## Calculated effective electron mass and band gap for crystals of space group Pnma that contain oxygen

Below are effective electron mass and band gap of 7 crystals of space group Pnma that contain oxygen. We calculated them with SIESTA 5.4.2 at the PBE level. Structure relaxation was done separately, with PBEsol. The mean atomic mass is not a calculated result. It follows from the formula.

| crystal | electron mass (mₑ) | mean atomic mass (u) | band gap (eV) |
|---|---|---|---|
| LaScO3 | 1.2 | 46.37 | 4.0 |
| BaCO3 | 0.9 | 39.47 | 4.5 |
| PbZrO3 | 0.4 | 69.28 | 2.7 |
| Ba2SiO4 | 0.7 | 52.39 | 5.0 |
| SrCaO2 | 0.6 | 39.92 | 3.3 |
| SrMgO2 | 0.4 | 35.98 | 3.1 |
| CdCO3 | 0.6 | 34.48 | 2.2 |

Where the effective electron mass is larger, the band gap is usually larger too. LaScO3 and Ba2SiO4 go against this tendency. LaScO3 has the larger effective electron mass (1.2 mₑ against 0.7 mₑ), but its band gap is smaller (4.0 eV against 5.0 eV).